Using PBE in the unnamed plane-wave code, the maximum atomic spin moment and outward shift of the neighbours were calculated for 8 silicon vacancies, and the results are tabulated below.

| crystal | crystal structure | defect | max. spin moment of an atom (μB) | mean outward shift of neighbours (Å) |
|---|---|---|---|---|
| Cs3La3Si2I4 | Cc | Si vacancy (site 1 of 2), cell of 23 atoms | 0.209 | 0.20 |
| YTiSi | P4/nmm | Si vacancy, cell of 23 atoms | 0.351 | 0.02 |
| ZnSiO3 | C2/m | Si vacancy, cell of 29 atoms | 0.496 | 0.19 |
| TiSi2O6 | C2 | Si vacancy, cell of 35 atoms | 0.743 | 0.03 |
| ZrHfSi2O8 | I-4m2 | Si vacancy (site 2 of 2), cell of 35 atoms | 0.760 | 0.08 |
| LaMn2Si2 | I4/mmm | Si vacancy, cell of 24 atoms | 2.492 | 0.01 |
| GdPdRuSi2 | I-4m2 | Si vacancy, cell of 24 atoms | 6.975 | 0.01 |
| GdScSi2 | Amm2 | Si vacancy (site 1 of 2), cell of 27 atoms | 7.042 | −0.04 |

The largest outward shift of the neighbours belongs to the Si vacancy in Cs3La3Si2I4 and the smallest outward shift of the neighbours to the Si vacancy in GdScSi2. As a tendency, a larger maximum atomic spin moment goes with a smaller outward shift of the neighbours. Compare the Si vacancy in ZrHfSi2O8 with the Si vacancy in YTiSi: the maximum atomic spin moment is 0.760 μB against 0.351 μB, so larger for the Si vacancy in ZrHfSi2O8, while the outward shift of the neighbours of the Si vacancy in ZrHfSi2O8 is larger, 0.08 Å against 0.02 Å.